Table of band gap and surface energy relative to the bulk and H2 for films that contain germanium

Calculations with PBE, performed in Quantum ESPRESSO, provide the band gap and surface energy relative to the bulk and H2 of the 7 films that contain germanium tabulated below.

```
crystal         crystal structure              film  band gap (eV)  surface energy against bulk and H2 (J/m²)
SiGeSn2(11-20)               P3m1   4.3 Å, H-capped            2.2                                       0.19
Si3Ge(001)                   Cmcm   3.9 Å, H-capped            2.1                                       0.13
SiGe2(100)                  I-4m2   4.0 Å, H-capped            2.0                                       0.21
SiGe3(11-20)                 P3m1   6.0 Å, H-capped            1.9                                       0.24
SiGe5(010)                   Imm2   6.1 Å, H-capped            1.2                                       0.32
SiGe(010)                    Pmm2  13.9 Å, H-capped            1.0                                       0.22
GeSn(10-10)                 P-3m1   7.6 Å, H-capped            0.0                                       0.25
```

The largest band gap in the table belongs to SiGeSn2(11-20) (2.2 eV), whereas the smallest band gap is found for GeSn(10-10) (0.0 eV). As a rule, though not without exceptions, a higher surface energy relative to the bulk and H2 is accompanied by a smaller band gap. Against this tendency, SiGeSn2(11-20) has a higher surface energy relative to the bulk and H2 than Si3Ge(001) (0.19 J/m² and 0.13 J/m²) but a larger band gap (2.2 eV and 2.1 eV).